# Point defects in crystals that contain oxygen: distance to the site's neighbours and change in volume per atom

This table lists the distance to the site's neighbours and change in volume per atom of 11 point defects in crystals that contain oxygen. We calculate all values with MACE-MPA-0+D3(BJ) in MACE.

\begin{tabular}{lrrrr}
\hline
crystal & crystal structure & defect & mean distance to neighbours (Å) & change in volume (\%) \\
\hline
BeO & P4\_2/mnm & H-doped, cell of 64 atoms & 1.70 & -0.751 \\
GaInO3 & P6\_3/mmc & 7.14\% Al & 1.88 & -0.486 \\
MgZn5O6 & Cm & 8.33\% N & 1.93 & -0.230 \\
Ta2O5 & Cmmm & 12.5\% Pd & 1.99 & -0.413 \\
Ta3NbO10 & Cm & 5\% N & 2.00 & 0.222 \\
SrTiO3 & P4/mmm & Bi-doped, −0.75\% biaxial strain in the (001) plane, cell of 40 atoms & 2.06 & 1.883 \\
AlGaIn2O6 & P-6m2 & Pb-doped, cell of 40 atoms & 2.15 & 3.816 \\
ZnGa2O4 & spinel & Pb-doped, cell of 28 atoms & 2.21 & 4.196 \\
ZrHfO4 & P-4m2 & 12.5\% Bi & 2.29 & 1.922 \\
MgZn2O3 & P3m1 & La-doped, cell of 36 atoms & 2.31 & 4.154 \\
BaO & NiAs type & 4.17\% Br & 3.07 & 2.590 \\
\hline
\end{tabular}

Pb-doped ZnGa2O4 has the largest change in volume per atom in the table, at 4.196 %, and H-doped BeO has the smallest, at −0.751 %. Crystals with a larger distance to the site's neighbours mostly have a larger change in volume per atom as well. Compare BaO with 4.17% Br with Pb-doped ZnGa2O4: BaO with 4.17% Br has a larger distance to the site's neighbours (3.07 Å against 2.21 Å), and still its change in volume per atom is smaller (2.590 % against 4.196 %). ZrHfO4 with 12.5% Bi and La-doped MgZn2O3 have nearly the same distance to the site's neighbours (2.29 Å and 2.31 Å) but clearly different changes in volume per atom (1.922 % and 4.154 %).